This entry records Fermi velocity and formation energy for 6 crystals of space group C2/m. None of the values are measured: each comes from a PBEsol calculation in VASP.

```
crystal,mean Fermi velocity (×10⁵ m/s),formation energy (eV/atom)
GaPb,11.2,0.057
AlPb,11.2,0.196
In3Sn,10.4,-0.005
In3Au,9.6,-0.076
CuAg,9.9,0.086
Fe2PdPt,3.6,-0.033
```

Formation energy and Fermi velocity broadly go together here: a higher formation energy usually comes with a higher Fermi velocity. It does not hold for CuAg against GaPb: formation energy 0.086 eV/atom against 0.057 eV/atom, but Fermi velocity 9.9 ×10⁵ m/s against 11.2 ×10⁵ m/s, so the Fermi velocity of CuAg is lower. For formation energy, the extremes are AlPb at 0.196 eV/atom and In3Au at −0.076 eV/atom, the former being the highest and the latter the lowest in the set.